**Crystals that contain indium, with maximum lasting d-shell moment and maximum instantaneous d-shell moment**

This table holds calculated maximum lasting d-shell moment and maximum instantaneous d-shell moment for 14 crystals that contain indium. The method is PBEsol+DMFT, and the program is w2dynamics 1.1.5 on the bands of Quantum ESPRESSO 7.5. Structure relaxation was done separately, with PBEsol. The calculations assume a paramagnet at 600 K. Mean atomic mass comes straight from the formula, not from the calculations.

```
crystal      structure  max. lasting moment of a d shell (μB)  mean atomic mass (u)  max. instantaneous moment of a d shell (μB)
MnIn2AgS4        I-42m                                  4.087                 65.09                                          4.2
TiIn3C3       P6_3/mmc                                  0.277                 61.19                                          1.5
Mn5In6Co          Immm                                  3.072                 85.21                                          3.3
Co3InN           Pm-3m                                  0.508                 61.13                                          1.5
MnInNiRh          Pmmm                                  3.827                 82.84                                          3.9
In4Ni           I4_1/a                                  0.046                103.59                                          1.0
MnIn2AgSe3S         Cm                                  4.160                 82.68                                          4.2
MnInCu4         P6_3mc                                  3.677                 70.66                                          3.8
InNi3         P6_3/mmc                                  0.177                 72.72                                          1.0
Al2InFe3Co6       Immm                                  2.564                 57.49                                          2.8
InNi3N           Pm-3m                                  0.013                 60.98                                          1.0
MnInPd2        Heusler                                  3.973                 95.65                                          4.1
InFe6Si           R-3m                                  2.290                 59.75                                          2.6
MnIn2AgSe4       I-42m                                  4.191                 88.54                                          4.3
```

If we group by whether the crystals contain manganese, the 7 that do average 4.0 μB in maximum instantaneous d-shell moment, and the others 1.6 μB. Crystals with a larger maximum lasting d-shell moment mostly have a larger maximum instantaneous d-shell moment too.